# Calculated values of Poisson's ratio and band gap for crystals that contain potassium

Using VASP 6.6.1, we computed the Poisson's ratio and band gap of 16 crystals that contain potassium at the LDA level. The results are listed in the table.

| crystal | structure | Poisson's ratio | band gap (eV) |
|---|---|---|---|
| Cs5KCl6 | C2/m | 0.2635 | 5.075 |
| K2S | antifluorite | 0.3039 | 2.306 |
| KNaTe | P4/nmm | 0.2789 | 2.019 |
| KTaO3 | cubic perovskite | 0.2456 | 2.067 |
| CsKHI | P4mm | 0.3770 | 2.743 |
| K4SeS | P4/mmm | 0.3043 | 2.159 |
| KCl | CsCl type | 0.2688 | 5.102 |
| K2SnBi2S6 | P-31m | 0.2838 | 1.000 |
| KH | rock salt | 0.2111 | 3.034 |
| K2SnBiAsS6 | P3 | 0.3062 | 1.294 |
| K2TaNbO6 | P4/mmm | 0.2459 | 1.581 |
| K2PdC2 | P-3m1 | 0.3174 | 1.346 |
| K2Te | antifluorite | 0.3080 | 2.146 |
| KZnF3 | cubic perovskite | 0.3145 | 3.712 |
| K2HCl | P4/mmm | 0.2677 | 3.499 |
| CsK3Cl4 | Im-3m | 0.2646 | 4.848 |

The band gap does not follow the Poisson's ratio in any clear way across the table.